## Calculated band gap and formation energy for crystals that contain scandium

This table covers 13 crystals that contain scandium. The columns give band gap and formation energy, calculated with PBE using SIESTA. The formula of each crystal fixes its mean atomic mass. The calculations play no part in it.

```
crystal               band gap (eV)  formation energy (eV/atom)  mean atomic mass (u)
ScMn6Ge2Sn4 (P6/mmm)          0.000                     -0.1846                  76.5
ScNi5 (P6/mmm)                0.000                     -0.2793                  56.4
ScRe2SiC (Cmcm)               0.000                     -0.3630                  91.5
ScIr2 (cubic Laves)           0.000                     -0.7195                 143.1
ScAl2Ga2N5 (P1)               1.852                     -0.9776                  30.8
Sc2PbTe4 (Pnma)               0.599                     -0.9907                 115.4
Sc3In2N5 (R-3m)               1.201                     -1.1822                  43.5
ScAl3N4 (P3m1)                3.067                     -1.5805                  22.7
Sc2ZnPbO6 (P-6m2)             0.000                     -2.2091                  45.8
Sc2Sn2O7 (Fd-3m)              2.494                     -2.3412                  39.9
ScInSi2O7 (C2/m)              3.201                     -2.6485                  29.8
ScZn2Al3O8 (R-3m)             3.523                     -2.6752                  27.5
ScTaO4 (C2/c)                 3.692                     -3.2188                  48.3
```

On the whole, the formation energy drops as the band gap rises. The tendency does not hold for ScAl2Ga2N5 and Sc2ZnPbO6. ScAl2Ga2N5 has a larger band gap (1.852 eV vs. 0.000 eV). Its formation energy is nonetheless higher (-0.9776 eV/atom vs. -2.2091 eV/atom). The 5 crystals that contain oxygen have a mean band gap of 2.582 eV. The others average 0.840 eV.